### Computed Poisson's ratio and Young's modulus for a set of crystals of space group Cm that contain nitrogen

The table below lists the Poisson's ratio and Young's modulus of 9 crystals of space group Cm that contain nitrogen, as calculated with PET-OMat-S in UPET 0.3.1.

```
crystal,Poisson's ratio,Young's modulus (GPa)
Al3Ga3Bi2N4,0.27,121.4
YSc4Al2N7,0.19,277.6
Na3LiGe8N12,0.25,195.9
ZrHf5CN5,0.25,366.0
Al3Ga2In3PN7,0.29,166.4
Nb4C4N,0.23,361.5
ScAl3GaInN6,0.28,209.0
Al3In3P2N4,0.33,110.7
HfW2SnN4O4,0.35,171.5
```

The lowest Young's modulus was calculated for Al3In3P2N4, 110.7 GPa, whereas ZrHf5CN5 reaches the highest Young's modulus in the set, 366.0 GPa. In general, the Poisson's ratio is lower where the Young's modulus is higher. A counterexample is ZrHf5CN5, whose Young's modulus (366.0 GPa) is higher than that of YSc4Al2N7 (277.6 GPa) but whose Poisson's ratio (0.25) is higher than the value for YSc4Al2N7 (0.19). The mean Young's modulus is 177.0 GPa among the 5 crystals that contain aluminium and 273.7 GPa among those that do not.